# Density, lattice parameter b and mean nearest-neighbour distance of crystals of space group Pm that contain germanium

The table lists density, lattice parameter b and mean nearest-neighbour distance for 10 crystals of space group Pm that contain germanium, calculated with optB88-vdW in CP2K 2026.2. Unlike the other columns, the mean atomic mass is fixed by the formula alone.

```
crystal       density (g/cm³)  mean atomic mass (u)  b (Å)  mean nearest-neighbour distance (Å)
W2Mo2Si5Ge3             8.689                 76.49   4.66                               2.6149
NbW2MoSi6Ge2            8.221                 72.53   3.29                               2.6418
V2W2Si5Ge3              8.023                 68.99   4.61                               2.5879
CoPd3Si2Ge2             7.865                 72.45   3.45                               2.4285
Zr3HfSi2Ge2             7.363                 81.70   3.88                               2.6734
SiGe3SnPbN8             5.873                 48.85   3.22                               1.8716
TaSi5Ge4C2              5.186                 52.99   3.09                               2.1521
Ge3SnSe2S2              4.674                 69.83   3.91                               2.5359
Si5GeN8                 3.529                 23.22   2.96                               1.7485
Si6GeC                  2.919                 31.64   3.67                               2.1662
```

Of all entries, W2Mo2Si5Ge3 reaches the largest lattice parameter b, 4.66 Å, while Si5GeN8 has the smallest lattice parameter b, 2.96 Å. Sorting by lattice parameter b roughly sorts by mean nearest-neighbour distance as well, with larger mean nearest-neighbour distances mostly among crystals of larger lattice parameter b. Not every pair fits. Although the lattice parameter b of Ge3SnSe2S2 is larger than that of NbW2MoSi6Ge2 (3.91 Å, 3.29 Å), its mean nearest-neighbour distance, 2.5359 Å, is smaller than the 2.6418 Å of NbW2MoSi6Ge2. If the table is split, the 3 crystals that contain tungsten come to a mean lattice parameter b of 4.19 Å, the rest to 3.45 Å.